**Entropy at 298 K and transverse speed of sound in crystals of space group P4/mmm**

Using PET-OMAD-S as implemented in UPET, the entropy at 298 K and transverse speed of sound were computed for 9 crystals of space group P4/mmm. The table summarizes these values.

| crystal | entropy at 298 K (J/(K·mol of atoms)) | transverse speed of sound (km/s) |
|---|---|---|
| Ag2BrCl | 51 | 1.18 |
| PdPt | 37 | 1.81 |
| NbCo2Rh | 29 | 3.62 |
| SrCaO2 | 26 | 3.85 |
| Al2NiOs | 25 | 3.33 |
| TaNbC2 | 22 | 3.55 |
| ScHfN2 | 17 | 4.35 |
| ScZrN2 | 16 | 5.31 |
| ScTiN2 | 14 | 5.96 |

A higher entropy at 298 K usually goes together with a lower transverse speed of sound in this table. The comparison of NbCo2Rh with Al2NiOs runs against this pattern. Although NbCo2Rh has a higher entropy at 298 K (29 J/(K·mol of atoms) versus 25 J/(K·mol of atoms)), its transverse speed of sound of 3.62 km/s is higher than that of Al2NiOs (3.33 km/s). Another case that runs against the tendency involves SrCaO2 and TaNbC2. The entropy at 298 K is higher for SrCaO2, at 26 J/(K·mol of atoms), than for TaNbC2, at 22 J/(K·mol of atoms), whereas the transverse speed of sound is higher for SrCaO2 (3.85 km/s) than for TaNbC2 (3.55 km/s).